### Calculated formation energy and effective electron mass for crystals of space group Imm2

Let's look at 8 crystals of space group Imm2. We use VASP with PBEsol to calculate their formation energy and effective electron mass, and the table sums them up.

\begin{tabular}{lrr}
\hline
crystal & formation energy (eV/atom) & electron mass (mₑ) \\
\hline
LuScAl2O6 & -3.3415 & 1.403 \\
Mg2Zn2SiGeO8 & -2.2370 & 0.300 \\
CsRbAl2As2O7 & -2.1821 & 1.169 \\
Hg2SiH2O5 & -1.2400 & 0.312 \\
MgCd2SeS2 & -0.8388 & 0.151 \\
Zn3Se2S & -0.7098 & 0.115 \\
ZnCd2Te3 & -0.3801 & 0.063 \\
Ga5As4P & -0.3287 & 0.041 \\
\hline
\end{tabular}

Ga5As4P has the highest formation energy in the table, -0.3287 eV/atom, and LuScAl2O6 has the lowest, -3.3415 eV/atom. Formation energy and effective electron mass tend to pull in opposite directions here: a higher formation energy usually comes with a smaller effective electron mass. One exception shows up with CsRbAl2As2O7 and Mg2Zn2SiGeO8: CsRbAl2As2O7 has the higher formation energy (-2.1821 eV/atom against -2.2370 eV/atom), and still its effective electron mass is larger, 1.169 mₑ against 0.300 mₑ.